Calculations with SevenNet-l3i5 in SevenNet 0.13.0 gave substitution energy, distance to the site's neighbours and change in volume per atom for 11 point defects in crystals that contain titanium, as tabulated below.

| crystal | crystal structure | defect | substitution energy (eV) | mean distance to neighbours (Å) | change in volume (%) |
|---|---|---|---|---|---|
| ZrTi2H3 | Ama2 | Mo-doped, cell of 24 atoms | 1.26 | 1.894 | −3.4 |
| TiGeO4 | Pnc2 | Al-doped, cell of 24 atoms | 2.03 | 1.939 | −1.1 |
| HfTiN2 | P4/mmm | C-doped, cell of 32 atoms | 1.63 | 2.202 | 0.5 |
| SrTiO3 | P4/mbm | Cl-doped, cell of 30 atoms | 3.31 | 2.374 | 4.3 |
| TiSi | Pnma | Ga-doped, cell of 32 atoms | 0.75 | 2.615 | 0.7 |
| TiSn3SeS7 | Cm | In-doped, cell of 24 atoms | 0.17 | 2.650 | −0.2 |
| TiTaSi4 | Amm2 | As-doped, cell of 30 atoms | 0.40 | 2.683 | 0.8 |
| TiPd3 | P6_3/mmc | Hf-doped, cell of 48 atoms | −0.74 | 2.815 | 0.6 |
| TiAl6Mo | P4/mmm | Hg-doped, cell of 32 atoms | 1.24 | 2.850 | 1.2 |
| Ti3Al | P6_3/mmc | In-doped, cell of 24 atoms | 0.54 | 2.931 | 1.5 |
| Ba2TiNbO6 | P4/mmm | Cs-doped, cell of 30 atoms | 2.56 | 2.981 | 1.8 |

Of all entries, Cl-doped SrTiO3 shows the largest change in volume per atom and Mo-doped ZrTi2H3 the smallest: 4.3 % against −3.4 %. In most pairs of crystals, the one with the larger change in volume per atom also has the larger distance to the site's neighbours. Compare Cl-doped SrTiO3 and Hf-doped TiPd3: Cl-doped SrTiO3 has the larger change in volume per atom (4.3 %, 0.6 %), yet its distance to the site's neighbours of 2.374 Å is smaller than that of Hf-doped TiPd3, 2.815 Å.